Calculated formation energy, volume per atom and density of crystals that contain silicon

For 9 crystals that contain silicon, the table shows the formation energy, volume per atom and density. These were obtained from PBE+D2 calculations in Quantum ESPRESSO. The column with the mean atomic mass is not a computed result. It is derived from the formula.

| crystal | structure | formation energy (eV/atom) | volume per atom (Å³) | mean atomic mass (u) | density (g/cm³) |
|---|---|---|---|---|---|
| Si3N4 | P6_3/m | -1.1972 | 10.5 | 20 | 3.2 |
| Si4GeC3 | P-43m | 0.1679 | 12.6 | 28 | 3.6 |
| Si3As4 | P6_3/m | 0.2500 | 24.9 | 55 | 3.7 |
| ZrSi | zinc blende | 0.6052 | 27.0 | 60 | 3.7 |
| Si4Ge3C | P-43m | 0.1916 | 17.8 | 43 | 4.0 |
| ZrSi | P6_3/mmc | -0.1205 | 23.8 | 60 | 4.2 |
| ZnSiN2 | R3m | -0.5803 | 10.6 | 30 | 4.8 |
| ZnSiN2 | P3m1 | -0.5668 | 10.6 | 30 | 4.8 |
| ZrSi | Pnma | -0.9534 | 17.3 | 60 | 5.7 |

The formation energy ranges from -1.1972 eV/atom for Si3N4 to 0.6052 eV/atom for ZrSi (zinc blende). Most crystals with a larger volume per atom also have a higher formation energy. The rule is not strict. ZrSi (Pnma) and ZnSiN2 (P3m1) go against this tendency. The volume per atom of ZrSi (Pnma) is larger, 17.3 Å³ against 10.6 Å³. Yet its formation energy is lower, -0.9534 eV/atom against -0.5668 eV/atom. The formation energy averages -0.7814 eV/atom over the 3 crystals that contain nitrogen. Over the rest it averages 0.0235 eV/atom.